The table lists the work function and density of states near the Fermi level of 15 films with (11-20) faces. We calculate all values with r2SCAN in the unnamed code. The crystal structures come from an earlier relaxation with PBEsol.

```
crystal            crystal structure                     film  work function (eV)  DOS within 0.2 eV of the Fermi level (states/eV per atom)
CoNiSi4(11-20)                  R-3m                    7.5 Å                5.07                                                      0.352
SiGe6C(11-20)                   P3m1                    5.7 Å                4.87                                                      0.344
SnTeSe(11-20)                   P3m1                    4.1 Å                4.83                                                      0.625
PdTe2(11-20)               CdI2 type                   10.1 Å                4.82                                                      0.460
TaSi3Ge2C2(11-20)               P3m1                    8.4 Å                4.74                                                      0.272
WSiC2(11-20)                     R3m                    9.3 Å                4.66                                                      0.359
CoCuSn2(11-20)                 P-3m1                    6.0 Å                4.45                                                      0.635
CoNiPd(11-20)                      –   8 Å, Pd at the surface                4.42                                                      0.810
Al3Cu4(11-20)                   R-3m                    6.7 Å                4.33                                                      0.313
CoCuAg(11-20)                   P3m1                    6.6 Å                4.23                                                      0.473
Hf2TaSi3C6(11-20)                  –  10 Å, Ta at the surface                3.86                                                      0.194
LaYAl6(11-20)                  P-6m2                   12.9 Å                3.65                                                      0.425
ZrHfCO(11-20)                    R3m                    4.9 Å                3.44                                                      0.538
Hf4Ta6C5(11-20)                    –   8 Å, Hf at the surface                3.19                                                      0.824
Zr2Hf2CN3(11-20)                 R3m                    8.1 Å                2.96                                                      0.403
```

Of all the crystals here, CoNiSi4(11-20) shows the largest work function, at 5.07 eV, while Zr2Hf2CN3(11-20) shows the smallest work function, at 2.96 eV. For this set of crystals, knowing the work function tells us little about the density of states near the Fermi level. The work function is almost the same for SiGe6C(11-20) (4.87 eV) and SnTeSe(11-20) (4.83 eV). Their densities of states near the Fermi level, 0.344 states/eV per atom and 0.625 states/eV per atom, are clearly different.